### Minimum direct gap, density and volume per atom for crystals that contain phosphorus

Calculated values (LDA, CP2K) of the minimum direct gap, density and volume per atom are tabulated for 10 crystals that contain phosphorus.

<table>
<tr><th>crystal</th><th>minimum direct gap (eV)</th><th>density (g/cm³)</th><th>volume per atom (Å³)</th></tr>
<tr><td>B4PN3 (R-3m)</td><td>2.66</td><td>2.23</td><td>10.8</td></tr>
<tr><td>BP (zinc blende)</td><td>3.47</td><td>3.07</td><td>11.3</td></tr>
<tr><td>Al5InAs2P4 (Cm)</td><td>1.73</td><td>3.37</td><td>21.5</td></tr>
<tr><td>Al2InP3 (I-4m2)</td><td>1.67</td><td>3.37</td><td>21.5</td></tr>
<tr><td>Al5Sb2As2P (Cm)</td><td>0.86</td><td>3.86</td><td>24.1</td></tr>
<tr><td>YPO4 (I4_1/amd)</td><td>6.16</td><td>4.42</td><td>11.5</td></tr>
<tr><td>Ga5AsP4 (Imm2)</td><td>1.42</td><td>4.50</td><td>20.2</td></tr>
<tr><td>GaInAsP (P3m1)</td><td>0.23</td><td>5.12</td><td>23.5</td></tr>
<tr><td>Sb2PI2Cl (Pmc2_1)</td><td>0.63</td><td>5.40</td><td>28.9</td></tr>
<tr><td>CuPN2 (I-42d)</td><td>2.14</td><td>5.49</td><td>9.3</td></tr>
</table>

The volume per atom ranges from 9.3 Å³ for CuPN2 to 28.9 Å³ for Sb2PI2Cl. Crystals with a larger volume per atom mostly have a smaller minimum direct gap. YPO4 and CuPN2 run against this. YPO4 has the larger volume per atom (11.5 Å³ against 9.3 Å³), but its minimum direct gap, 6.16 eV, is larger than the 2.14 eV of CuPN2. A clear difference in the minimum direct gap (3.47 eV against 6.16 eV) is found between BP and YPO4, despite almost equal volumes per atom (11.3 Å³ against 11.5 Å³). The 4 crystals that contain arsenic have a mean volume per atom of 22.3 Å³, the others one of 15.6 Å³.